### Elastic constant C12, elastic constant C44, shear modulus and Fermi velocity of crystals of two elements

The following 10 crystals of two elements are listed with their elastic constant C12, elastic constant C44, shear modulus and Fermi velocity, as calculated with PBE in the program VASP 6.6.1.

| crystal | C12 (GPa) | C44 (GPa) | shear modulus (GPa) | mean Fermi velocity (×10⁵ m/s) |
|---|---|---|---|---|
| ScTe (rock salt) | 18 | 14 | 28 | 5.359 |
| PtBi2 (I4/mmm) | 57 | 15 | 14 | 7.129 |
| Mg3Al (Cu3Au type) | 32 | 26 | 23 | 10.089 |
| IrSn2 (fluorite) | 87 | 31 | 34 | 7.191 |
| CdCu (CsCl type) | 83 | 56 | 26 | 13.926 |
| Ru2W (P-3m1) | 256 | 57 | 82 | 3.664 |
| NiSi2 (fluorite) | 126 | 70 | 47 | 6.932 |
| AlMo3 (Fm-3m) | 194 | 101 | 64 | 4.353 |
| NbRh3 (Cu3Au type) | 180 | 182 | 149 | 5.092 |
| TaIr3 (Cu3Au type) | 224 | 253 | 208 | 5.905 |

There is a tendency for the shear modulus to be lower where the Fermi velocity is higher. One counterexample is TaIr3, whose Fermi velocity of 5.905 ×10⁵ m/s is higher than that of AlMo3 (4.353 ×10⁵ m/s), although its shear modulus, 208 GPa, is higher than the 64 GPa of AlMo3. Of the crystals in the table, CdCu has the highest Fermi velocity at 13.926 ×10⁵ m/s, and Ru2W has the lowest, at 3.664 ×10⁵ m/s.